**Table of substitution energy, distance to the site's neighbours and density of states near the Fermi level for silicon-doped crystals**

The 7 silicon-doped crystals in the table are listed with their substitution energy, distance to the site's neighbours and density of states near the Fermi level. These were obtained from calculations with r2SCAN+SOC in the unnamed plane-wave code.

| crystal | crystal structure | defect | substitution energy (eV) | mean distance to neighbours (Å) | DOS within 0.4 eV of the Fermi level (states/eV per atom) |
|---|---|---|---|---|---|
| Nb2GaC | P6_3/mmc | Si-doped, cell of 32 atoms | 0.12 | 2.96 | 0.393 |
| GaMo2C | P6_3/mmc | Si-doped, cell of 32 atoms | 0.04 | 2.86 | 0.539 |
| InMo6As | Pm-3 | Si-doped, cell of 32 atoms | -1.87 | 2.73 | 0.508 |
| Pd | fcc | Si-doped, cell of 27 atoms | -1.94 | 2.71 | 1.428 |
| TiAlCu2 | Heusler | Si-doped, cell of 32 atoms | 0.64 | 2.55 | 0.434 |
| Al3Cu2 | P-3m1 | Si-doped, cell of 30 atoms | 1.06 | 2.46 | 0.242 |
| AlCo | CsCl type | Si-doped, cell of 32 atoms | 0.21 | 2.39 | 0.518 |

Highest value of substitution energy: Si-doped Al3Cu2, 1.06 eV. Lowest value: Si-doped Pd, -1.94 eV. A higher density of states near the Fermi level generally goes with a lower substitution energy. An exception: Si-doped GaMo2C, with a higher density of states near the Fermi level than Si-doped InMo6As (0.539 states/eV per atom against 0.508 states/eV per atom), has a substitution energy of 0.04 eV, which is higher than the -1.87 eV of Si-doped InMo6As. The density of states near the Fermi level is almost equal for Si-doped InMo6As and Si-doped AlCo, at 0.508 states/eV per atom and 0.518 states/eV per atom. Their substitution energy differs clearly: -1.87 eV against 0.21 eV. Averaged over the 3 crystals that contain aluminium, the substitution energy is 0.64 eV. Averaged over the others, it is -0.91 eV.

All defects are taken as neutral. Their energies are given for exchange of atoms with the pure elements.